### Computed band gaps for crystals that contain germanium

We calculated the band gaps of 10 crystals that contain germanium with PBE0@PBE, running the calculations in GPAW 26.7.0. The table gathers the results. Before these calculations, the crystal structures had been relaxed with a different method, PBE. One column needs no calculation at all: the mean atomic mass comes straight from the formula.

```
crystal    structure  band gap (eV)  mean atomic mass (u)
GeTe             R3m            1.4                100.11
Si5Ge6Sn          Cm            1.4                 57.91
Si5Ge3         P-43m            1.7                 44.79
GeSn3O8         Pmmm            2.9                 46.40
GePbBr4         C2/m            3.9                 99.91
Ge3SnO8         P3m1            4.6                 38.72
HfIn2GeO7         Cm            4.7                 53.89
GeO2              Cc            5.8                 34.88
YTaGe2O8       I-4m2            6.2                 45.26
Si3GeO8         P2/m            6.3                 23.74
```

As a rough rule, crystals with a higher mean atomic mass tend to have a smaller band gap. The trend breaks for HfIn2GeO7 and Si5Ge3: HfIn2GeO7 has a higher mean atomic mass (53.89 u, against 44.79 u for Si5Ge3), but the band gap of HfIn2GeO7 is larger, at 4.7 eV against 1.7 eV.